Table 1 lists the mean nearest-neighbour distance and surface energy of 11 films with (110) faces. I calculated all values with MEAM in LAMMPS 22 Jul 2025.

```
crystal       crystal structure    film  mean nearest-neighbour distance (Å)  surface energy (J/m²)
Ni(110)                     fcc  18.4 Å                                 2.47                  2.182
MnFeNi2(110)             P4/mmm   7.4 Å                                 2.45                  1.929
Co2Pd(110)               I4/mmm   5.5 Å                                 2.47                  2.176
FeCoNi2(110)               Pmm2   8.1 Å                                 2.46                  1.817
Ir(110)                     fcc   8.2 Å                                 2.71                  3.059
Nb(110)                     bcc  13.9 Å                                 2.73                  2.265
NiCu(110)                  C2/m   7.1 Å                                 2.45                  1.756
FeNi(110)                P4/mmm   7.0 Å                                 2.45                  2.087
Ti(110)                     fcc  22.9 Å                                 2.88                  2.272
CoPt(110)                P4/mmm   7.5 Å                                 2.59                  2.380
MnCo3(110)               P4/mmm   3.9 Å                                 2.37                  1.724
```

In this set, the surface energy is highest for Ir(110) and lowest for MnCo3(110), at 3.059 J/m² and 1.724 J/m² respectively. As a rule, though not without exception, a crystal with a larger mean nearest-neighbour distance also has a higher surface energy here. An exception is FeCoNi2(110): its mean nearest-neighbour distance of 2.46 Å is larger than that of FeNi(110) (2.45 Å), but its surface energy is lower, 1.817 J/m² compared with 2.087 J/m². Splitting the table, the 5 crystals that contain nickel average 1.954 J/m² in surface energy, while the others average 2.313 J/m².